This table lists volume per atom and formation energy for 10 crystals that contain oxygen. All values were calculated with SevenNet-0 in SevenNet.

```
crystal    structure  volume per atom (Å³)  formation energy (eV/atom)
ZrTiO4        Pmn2_1                19.577                      -3.141
Na4SnO3           Cc                17.278                      -1.424
KLi2AuO2        I4mm                15.186                      -1.269
ScTiBi2O6         R3                13.429                      -2.245
ZrHfTi2O8       C222                13.185                      -3.250
In2O3           Pnma                12.857                      -1.417
MgZn5O6         P3m1                12.379                      -1.673
LiNb2AgO6         R3                12.223                      -2.141
YTaGe2O8         I-4                10.942                      -2.415
HfSiO4       P-42_1m                10.323                      -2.966
```

In this table, formation energy and volume per atom show no clear relation. The volume per atom ranges from 10.323 Å³ for HfSiO4 to 19.577 Å³ for ZrTiO4. Na4SnO3 and In2O3 have nearly the same formation energy, -1.424 eV/atom and -1.417 eV/atom. Their volumes per atom differ clearly, at 17.278 Å³ and 12.857 Å³.